## Crystals of three elements and their calculated volume per atom and density

Listed here are 15 crystals of three elements together with their volume per atom and density, which were computed with PBE+D3(BJ) using the unnamed code. Unlike the other columns, the mean atomic mass is derived from the formula rather than calculated.

```json
[
  {"crystal": "WTeS", "structure": "Pm", "volume per atom (Å³)": 20.898, "mean atomic mass (u)": 114.5, "density (g/cm³)": 9.10},
  {"crystal": "AuBiH4", "structure": "Cmmm", "volume per atom (Å³)": 12.621, "mean atomic mass (u)": 68.3, "density (g/cm³)": 8.99},
  {"crystal": "Hf3GeO8", "structure": "C2/m", "volume per atom (Å³)": 11.894, "mean atomic mass (u)": 61.3, "density (g/cm³)": 8.56},
  {"crystal": "W3SeS5", "structure": "Cm", "volume per atom (Å³)": 17.837, "mean atomic mass (u)": 87.9, "density (g/cm³)": 8.18},
  {"crystal": "HfTeSe", "structure": "Cm", "volume per atom (Å³)": 26.864, "mean atomic mass (u)": 128.4, "density (g/cm³)": 7.93},
  {"crystal": "ZrPtSe4", "structure": "P2/c", "volume per atom (Å³)": 22.522, "mean atomic mass (u)": 100.4, "density (g/cm³)": 7.40},
  {"crystal": "NbSn3Se8", "structure": "P-6m2", "volume per atom (Å³)": 23.386, "mean atomic mass (u)": 90.1, "density (g/cm³)": 6.40},
  {"crystal": "ZnSnO2", "structure": "P2_1/m", "volume per atom (Å³)": 15.054, "mean atomic mass (u)": 54.0, "density (g/cm³)": 5.96},
  {"crystal": "ZnCd3Te4", "structure": "P-43m", "volume per atom (Å³)": 32.892, "mean atomic mass (u)": 114.1, "density (g/cm³)": 5.76},
  {"crystal": "ZrTiSe4", "structure": "P-4m2", "volume per atom (Å³)": 22.050, "mean atomic mass (u)": 75.8, "density (g/cm³)": 5.71},
  {"crystal": "Ti3Te2O4", "structure": "P-3m1", "volume per atom (Å³)": 15.211, "mean atomic mass (u)": 51.4, "density (g/cm³)": 5.61},
  {"crystal": "Cs5RbO6", "structure": "Imm2", "volume per atom (Å³)": 25.762, "mean atomic mass (u)": 70.5, "density (g/cm³)": 4.54},
  {"crystal": "Zn3In2S6", "structure": "P3m1", "volume per atom (Å³)": 21.331, "mean atomic mass (u)": 56.2, "density (g/cm³)": 4.37},
  {"crystal": "Li2Nb4O11", "structure": "C2/m", "volume per atom (Å³)": 13.306, "mean atomic mass (u)": 33.0, "density (g/cm³)": 4.12},
  {"crystal": "ScB5N6", "structure": "P3m1", "volume per atom (Å³)": 10.531, "mean atomic mass (u)": 15.3, "density (g/cm³)": 2.41}
]
```

Of all the crystals in the table, ZnCd3Te4 shows the largest volume per atom (32.892 Å³) and ScB5N6 the smallest (10.531 Å³). The mean atomic mass and the volume per atom tend to rise together: where the mean atomic mass is higher, the volume per atom is mostly larger too. WTeS and Cs5RbO6 go against this: WTeS has the higher mean atomic mass of the two (114.5 u against 70.5 u), yet its volume per atom is smaller (20.898 Å³ against 25.762 Å³).